## Table: maximum atomic spin moment and density of states near the Fermi level for films that contain rhodium

Here we collect 9 films that contain rhodium and their maximum atomic spin moment and density of states near the Fermi level. Every value was calculated with r2SCAN, using VASP 6.6.1. The structures used here come from an earlier relaxation with PBEsol.

| crystal | crystal structure | film | max. spin moment of an atom (μB) | DOS within 0.2 eV of the Fermi level (states/eV per atom) |
|---|---|---|---|---|
| EuRh2As2(100) | I4/mmm | 4.0 Å | 6.474 | 1.08 |
| CoRh(001) | C2/m | 17.3 Å | 2.162 | 1.00 |
| Co4Rh(110) | I4/m | 4.0 Å | 2.137 | 0.88 |
| CoNi2Cu2Rh(100) | – | 12 Å, Rh at the surface | 1.925 | 0.83 |
| TiFeRh2(110) | – | 8 Å, Ti at the surface | 3.309 | 0.82 |
| FeRh(110) | CsCl type | 12.6 Å | 3.389 | 0.60 |
| MnRh2Ge(110) | Heusler | 6.4 Å | 4.167 | 0.56 |
| MnRh2Sn(110) | Heusler | 4.4 Å | 4.101 | 0.56 |
| MgFeRh2(110) | – | 8 Å, Mg at the surface | 3.324 | 0.42 |

The largest maximum atomic spin moment in the table belongs to EuRh2As2(100) (6.474 μB), the smallest maximum atomic spin moment to CoNi2Cu2Rh(100) (1.925 μB). We see no clear connection between the maximum atomic spin moment and the density of states near the Fermi level here. The mean maximum atomic spin moment is 2.075 μB for the 3 crystals that contain cobalt and 4.127 μB for all other crystals in the table. TiFeRh2(110) and MgFeRh2(110) have nearly the same maximum atomic spin moment (3.309 μB and 3.324 μB), but clearly different densities of states near the Fermi level (0.82 states/eV per atom and 0.42 states/eV per atom).